## Band gaps across crystals of space group Pm that contain arsenic

Take 10 crystals of space group Pm that contain arsenic. Their band gaps were worked out with r2SCAN in VASP, and that is what the table shows. The starting point is a set of structures relaxed with PBEsol, a different method from the one behind these results. We didn't calculate the mean atomic mass. You can read it off the chemical formula.

```
crystal	mean atomic mass (u)	band gap (eV)
Al2AsN	36	0.00
Al4SbAsP2	46	0.83
Ga4AsPN2	52	0.00
AlInAsP	62	1.59
BaSrAl2As2	71	0.00
Ga3InSbAs2P	78	0.00
GaIn3As3P	84	0.43
BaSrGa2As2	86	0.31
Al3In5Sb6As2	96	0.41
BaSrIn2As2	101	0.43
```

Take BaSrAl2As2 0.00 eV, BaSrGa2As2 0.31 eV, BaSrIn2As2 0.43 eV: only one element changes, down its group, and the band gap climbs steadily along the way. If you try to line up the mean atomic masses against the band gaps, no clear pattern comes out for these crystals.